Calculations with PBE+D3(BJ) in VASP 6.6.1 supply the change in volume per atom, substitution energy and distance to the site's neighbours of 13 point defects in crystals that contain tantalum, which the following table sets side by side.

| crystal | crystal structure | defect | change in volume (%) | substitution energy (eV) | mean distance to neighbours (Å) |
|---|---|---|---|---|---|
| TaS2 | R-3m | I-doped, cell of 24 atoms | 4.526 | 1.07 | 2.858 |
| TaWSe3S | P3m1 | Bi-doped, cell of 24 atoms | 4.396 | 4.32 | 2.740 |
| Ta2ZnS4 | P-3m1 | Cd-doped, cell of 28 atoms | 1.677 | 0.70 | 2.607 |
| TaNbTe2Se2 | P-6m2 | Bi-doped, cell of 24 atoms | 1.364 | 2.03 | 2.977 |
| TaSnSe4 | P2/m | Bi-doped, cell of 24 atoms | 1.096 | 0.30 | 2.866 |
| Ta2Se | P4/nmm | Hf-doped, cell of 24 atoms | 0.674 | -1.10 | 2.818 |
| TaWSe4 | P-6m2 | Mo-doped, cell of 24 atoms | -0.041 | -0.39 | 2.547 |
| TaBiSe4 | P-6m2 | Mg-doped, −1.5% biaxial strain in the (0001) plane, cell of 24 atoms | -0.344 | -1.61 | 2.656 |
| TaWSe2S2 | P3m1 | P-doped, cell of 36 atoms | -0.370 | 1.32 | 2.436 |
| TaSe2 | P6_3/mmc | As-doped, cell of 36 atoms | -0.450 | 0.99 | 2.583 |
| TaMoSe4 | P-6m2 | S-doped, cell of 24 atoms | -0.714 | -0.39 | 2.418 |
| TaPt2Se2S4 | P-3m1 | P-doped, cell of 36 atoms | -1.253 | 0.50 | 2.372 |
| Ta2Se3S | P3m1 | As-doped, cell of 24 atoms | -1.592 | 1.58 | 2.605 |

No crystal here has a change in volume per atom above that of I-doped TaS2, 4.526 %, and none falls below that of As-doped Ta2Se3S, -1.592 %. Crystals with a larger distance to the site's neighbours mostly have a larger change in volume per atom as well.

With a distance to the site's neighbours of 2.866 Å, Bi-doped TaSnSe4 outranks Bi-doped TaWSe3S at 2.740 Å. Its change in volume per atom, however, comes out smaller: 1.096 % for Bi-doped TaSnSe4 against 4.396 % for Bi-doped TaWSe3S. The distance to the site's neighbours barely separates Cd-doped Ta2ZnS4 (2.607 Å) from As-doped Ta2Se3S (2.605 Å). The change in volume per atom does, with 1.677 % against -1.592 %. The defects are neutral, and their energies refer to atoms exchanged with the pure elements.